# Crystals that contain boron, calculated transverse speed of sound, elastic constant C33 and volume per atom

This entry records transverse speed of sound, elastic constant C33 and volume per atom for 9 crystals that contain boron. None of the values are measured: each comes from a MACE-MPA-0 calculation in MACE.

| crystal | transverse speed of sound (km/s) | C33 (GPa) | volume per atom (Å³) |
|---|---|---|---|
| SrSc2B2O7 (R32) | 2.8 | 148 | 17.0 |
| In5BN6 (R3) | 2.8 | 193 | 13.7 |
| Ga2Ni6B (P-62m) | 2.9 | 203 | 10.9 |
| BPS4 (I-4) | 3.0 | 58 | 19.5 |
| Ti2InB (P6_3/mmc) | 3.1 | 215 | 16.0 |
| GaBPN (P3m1) | 3.7 | 229 | 12.2 |
| AlBP2 (P-4m2) | 4.0 | 165 | 15.8 |
| TaB2 (P6/mmm) | 4.3 | 324 | 9.2 |
| B2SeC (I-42d) | 5.2 | 344 | 10.2 |

There is a general tendency in the table for a higher elastic constant C33 to go with a smaller volume per atom, although it does not hold for every pair. Ti2InB goes against this: its elastic constant C33 is higher than that of In5BN6 (215 GPa against 193 GPa), yet its volume per atom is larger (16.0 Å³ against 13.7 Å³).